### A table of effective electron mass, density and minimum direct gap for crystals that contain nitrogen

In this example we computed the effective electron mass, density and minimum direct gap of 10 crystals that contain nitrogen. Every calculation used PBEsol and was run in VASP.

```json
[
  {"crystal": "ScBN2 (Pmn2_1)", "electron mass (mₑ)": 0.7, "density (g/cm³)": 4.02, "minimum direct gap (eV)": 0.72},
  {"crystal": "Ga5In2N7 (I-4m2)", "electron mass (mₑ)": 0.1, "density (g/cm³)": 6.44, "minimum direct gap (eV)": 0.74},
  {"crystal": "AlB3P2N2 (Cm)", "electron mass (mₑ)": 0.5, "density (g/cm³)": 3.10, "minimum direct gap (eV)": 0.68},
  {"crystal": "Al2GaInN4 (P-6m2)", "electron mass (mₑ)": 0.2, "density (g/cm³)": 5.28, "minimum direct gap (eV)": 1.70},
  {"crystal": "TiZnIn2N4 (P-6m2)", "electron mass (mₑ)": 0.1, "density (g/cm³)": 6.30, "minimum direct gap (eV)": 0.48},
  {"crystal": "MgSnN2 (I-42d)", "electron mass (mₑ)": 0.1, "density (g/cm³)": 5.09, "minimum direct gap (eV)": 1.03},
  {"crystal": "Y3AlN4 (P3m1)", "electron mass (mₑ)": 0.3, "density (g/cm³)": 4.58, "minimum direct gap (eV)": 2.07},
  {"crystal": "AlNO4 (P6_3mc)", "electron mass (mₑ)": 0.7, "density (g/cm³)": 1.98, "minimum direct gap (eV)": 4.56},
  {"crystal": "BN (zinc blende)", "electron mass (mₑ)": 0.4, "density (g/cm³)": 3.51, "minimum direct gap (eV)": 8.79},
  {"crystal": "Sc3In5N8 (P-42m)", "electron mass (mₑ)": 0.3, "density (g/cm³)": 5.68, "minimum direct gap (eV)": 1.18}
]
```

Next we compared the density with the effective electron mass. Crystals with a higher density mostly had a smaller effective electron mass, though not in every case. Not all crystals followed this. Compared with MgSnN2, Sc3In5N8 had a higher density, 5.68 g/cm³ against 5.09 g/cm³, and still a larger effective electron mass, 0.3 mₑ against 0.1 mₑ. It was also useful to average by group. For the 4 crystals that contain indium, the mean density came to 5.92 g/cm³, compared with 3.71 g/cm³ for the remaining crystals.